Below are 17 crystals that contain magnesium. Their formation energy, volume per atom and band gap come from PBE calculations carried out in VASP.

```
crystal	structure	formation energy (eV/atom)	volume per atom (Å³)	band gap (eV)
MgO	R-3m	-2.671	9.657	3.9
CaMg3O4	Pm-3m	-2.659	10.933	3.4
Mg4Se3S	R3m	-1.288	25.891	2.6
Mg3ZnSeS3	Amm2	-1.225	23.222	2.4
MgZn2O3	R3	-1.851	12.319	1.4
Mg2ZnGeO4	P4mm	-1.831	11.961	0.7
Mg2ZnCd3O6	Cm	-1.613	14.472	0.7
MgCu2O4	I4_1/amd	-1.081	12.026	0.5
MgZnPb6Se8	P2/m	-0.597	27.447	0.3
MgZn3Cd2O6	Pm	-1.367	11.708	0.3
LaMg2In9	P-3m1	-0.152	26.388	0.0
Mg14GaSb	P-6m2	-0.044	22.459	0.0
Mg3CdCu2Te6	Pm	-0.455	31.634	0.0
Mg7Zr	Fm-3m	0.046	22.736	0.0
Li3Mg2In2Ni	P-4m2	-0.244	17.335	0.0
Mg2Sn3O5	C2/m	-1.589	15.185	0.0
Li3MgAg4	Im-3m	-0.230	16.796	0.0
```

The volume per atom and the formation energy tend to rise together: a larger volume per atom usually means a higher formation energy. The tendency does not hold for Mg4Se3S and Li3MgAg4. Although Mg4Se3S has the larger volume per atom, 25.891 Å³ compared with 16.796 Å³, its formation energy of −1.288 eV/atom is lower than the −0.230 eV/atom of Li3MgAg4. Averaged over the 8 crystals that contain oxygen, the volume per atom is 12.283 Å³. For the remaining crystals the mean is 23.768 Å³. These results say nothing about whether each crystal can be made. Several exist only as calculated structures.